**A table of crystals of space group Imm2 with their maximum atomic spin moments**

The table below lists the maximum atomic spin moments of 10 crystals of space group Imm2, as calculated with r2SCAN+rVV10 in VASP. The geometries were not optimized anew: they had been relaxed beforehand with PBEsol. The mean atomic mass in the table is not a result of the calculations. It follows directly from the chemical formula.

| crystal | max. spin moment of an atom (μB) | mean atomic mass (u) |
|---|---|---|
| Mg2Cu3O5 | 0.64 | 31.92 |
| Ni2PdPt2 | 0.97 | 122.79 |
| Co3Ni | 1.84 | 58.87 |
| Fe3CoB4 | 1.87 | 33.71 |
| Co3Pd | 1.93 | 70.80 |
| Co3NiRh | 1.95 | 67.68 |
| CoNi3Rh | 2.01 | 67.58 |
| CoNi2Pt2 | 2.08 | 113.30 |
| Mg2Co3O5 | 2.60 | 30.54 |
| FeNi2Pt2 | 3.17 | 112.68 |

No clear tendency links the maximum atomic spin moment with the mean atomic mass in this set of crystals.